## Crystals of space group C2/m compared by minimum direct gap and formation energy

Calculations with PBE in VASP 6.6.1 provided the minimum direct gap and formation energy of 14 crystals of space group C2/m, which are summarized in the table below.

| crystal | minimum direct gap (eV) | formation energy (eV/atom) |
|---|---|---|
| Ga3AlN4 | 1.37 | -0.28 |
| Li2P3 | 0.89 | -0.35 |
| LiAg3Br4 | 1.26 | -0.68 |
| Mg3SnPb2Se6 | 0.73 | -0.84 |
| HfZnTl2S4 | 1.38 | -0.86 |
| Li3SbAs2O6 | 0.69 | -1.25 |
| SnPbO3 | 1.60 | -1.40 |
| RbKLa2Te4 | 1.81 | -1.49 |
| Ta2Cu2O7 | 1.03 | -1.89 |
| ScInO3 | 2.80 | -2.49 |
| Al4SiO8 | 4.53 | -2.92 |
| Sr4TaAlO8 | 3.20 | -2.98 |
| Sc2O3 | 4.39 | -3.44 |
| La2O3 | 3.73 | -3.44 |

If the table is split into the 8 crystals that contain oxygen and the remainder, the mean formation energy is -2.48 eV/atom in the first group and -0.75 eV/atom in the second. The minimum direct gap and the formation energy tend to move in opposite directions: a larger minimum direct gap usually comes with a lower formation energy. Not every pair follows the rule. For Ga3AlN4 the minimum direct gap is 1.37 eV and for Li3SbAs2O6 it is 0.69 eV, yet the formation energy of Ga3AlN4 (-0.28 eV/atom) is higher than that of Li3SbAs2O6 (-1.25 eV/atom).